The table lists the refractive index and mean nearest-neighbour distance of 14 crystals that contain arsenic, as calculated at the PBE level with Quantum ESPRESSO. Unlike the other quantities, the mean atomic mass follows from the composition alone and was not obtained from the calculations.

| crystal | long-wavelength refractive index | mean nearest-neighbour distance (Å) | mean atomic mass (u) |
|---|---|---|---|
| AsH4F (P6_3mc) | 1.27 | 1.3477 | 16 |
| KAsF6 (R-3) | 1.34 | 1.9202 | 29 |
| NaAsF6 (R-3) | 1.35 | 1.8571 | 26 |
| RbAsF6 (R-3) | 1.35 | 1.9327 | 34 |
| LiAsF6 (R-3) | 1.42 | 1.8214 | 24 |
| YAsO4 (I4_1/amd) | 1.90 | 1.8282 | 38 |
| RbCa4AsO3 (P-6m2) | 2.08 | 2.3946 | 41 |
| Al2AsP (P-4m2) | 2.97 | 2.4180 | 40 |
| Al2AsP (Pm) | 2.97 | 2.4139 | 40 |
| Al2AsP (P3m1) | 2.97 | 2.4123 | 40 |
| Al4As3P (P-43m) | 3.03 | 2.4336 | 45 |
| AlAs (zinc blende) | 3.10 | 2.4828 | 51 |
| BAs (zinc blende) | 3.14 | 2.0866 | 43 |
| NaBeAs (half-Heusler) | 3.16 | 2.5362 | 36 |

- Crystals with a larger mean nearest-neighbour distance tend to have a higher refractive index as well.
- A departure from this tendency is seen for Al2AsP (P-4m2) and BAs. Although the mean nearest-neighbour distance of Al2AsP (P-4m2) (2.4180 Å) is larger than that of BAs (2.0866 Å), its refractive index is lower, at 2.97 against 3.14.
- A further exception is observed for KAsF6 and LiAsF6: the mean nearest-neighbour distance of KAsF6 is larger (1.9202 Å against 1.8214 Å), but its refractive index is lower than that of LiAsF6 (1.34 against 1.42).
- Descending one group in the series LiAsF6 1.42, NaAsF6 1.35, KAsF6 1.34, RbAsF6 1.35, with all other elements unchanged, the refractive index is not altered in a consistent direction.